The unnamed code was used with r2SCAN to calculate the gap between filled and empty levels and maximum atomic spin moment of the 11 point defects in crystals that contain chlorine tabulated below. Before these calculations, all geometries had been optimised using PBEsol.

| crystal | crystal structure | defect | gap between filled and empty levels (eV) | max. spin moment of an atom (μB) |
|---|---|---|---|---|
| LuYCl6 | – | Te-doped, sheet, cell of 32 atoms | 1.227 | 0.52 |
| KClO3 | P2_1/m | Cl vacancy, cell of 39 atoms | 1.829 | 0.30 |
| K3I2Cl | C2/m | Cl vacancy, +2.4% biaxial strain in the (11-20) plane, cell of 23 atoms | 0.482 | 0.02 |
| Cs3Rb3IBr2Cl3 | Cmm2 | Cs vacancy (next to 2 Br, 4 Cl, 4 Cs, 2 I and 2 Rb), cell of 35 atoms | 0.000 | 0.18 |
| Na6MnCl8 | Fm-3m | Cl vacancy (6-fold site), cell of 29 atoms | 0.438 | 4.44 |
| Sr2CrClO4 | Pbcm | Te-doped, cell of 32 atoms | 0.000 | 0.68 |
| K4Br3Cl | Im-3m | S-doped, cell of 32 atoms | 0.000 | 0.74 |
| MnH4Cl2O2 | C2/m | Al-doped, cell of 36 atoms | 0.753 | 3.93 |
| Cs2AlAgCl6 | Fm-3m | Ag vacancy, cell of 39 atoms | 0.000 | 0.15 |
| Cd2H2BrClO2 | P3m1 | 11.1% S | 0.000 | 0.45 |
| Ag5PS4Cl2 | Amm2 | Sb-doped, cell of 36 atoms | 0.207 | 0.16 |

Of the crystals in the table, 3 contain bromine. Their mean gap between filled and empty levels is 0.000 eV, whereas the others average 0.617 eV. There is no discernible trend connecting gap between filled and empty levels with maximum atomic spin moment in this set.